# Survey of crystals of space group P-3m1 with respect to formation energy and mean nearest-neighbour distance

The table below lists the formation energy and mean nearest-neighbour distance of 12 crystals of space group P-3m1, calculated with LDA in VASP. The mean atomic mass is obtained from the composition and does not depend on the calculations.

| crystal | formation energy (eV/atom) | mean atomic mass (u) | mean nearest-neighbour distance (Å) |
|---|---|---|---|
| ZnPtSn2 | -0.350 | 124 | 2.64 |
| AuPdSn2 | -0.401 | 135 | 2.73 |
| TaMoC2 | -0.112 | 75 | 2.21 |
| GaIn2AsP2 | -0.039 | 73 | 2.65 |
| ZnPtSi2 | -0.243 | 79 | 2.47 |
| TiMo3N4 | -1.143 | 49 | 2.13 |
| NaCu2Au2P4 | -0.003 | 74 | 2.32 |
| ZrHf2CN2 | -1.846 | 81 | 2.26 |
| Co2RuSi6 | -0.514 | 43 | 2.28 |
| ZrTiS4 | -1.539 | 45 | 2.47 |
| ZnPtGe2 | -0.214 | 101 | 2.54 |
| Ba2Bi2Se5 | -1.059 | 121 | 3.04 |

The formation energy ranges from -1.846 eV/atom for ZrHf2CN2 to -0.003 eV/atom for NaCu2Au2P4. No clear relation between the formation energy and the mean nearest-neighbour distance can be seen in this table. The formation energy does not follow a monotonic course in the series ZnPtSi2 -0.243 eV/atom, ZnPtGe2 -0.214 eV/atom, ZnPtSn2 -0.350 eV/atom, even though only one element varies, down a group of the periodic table.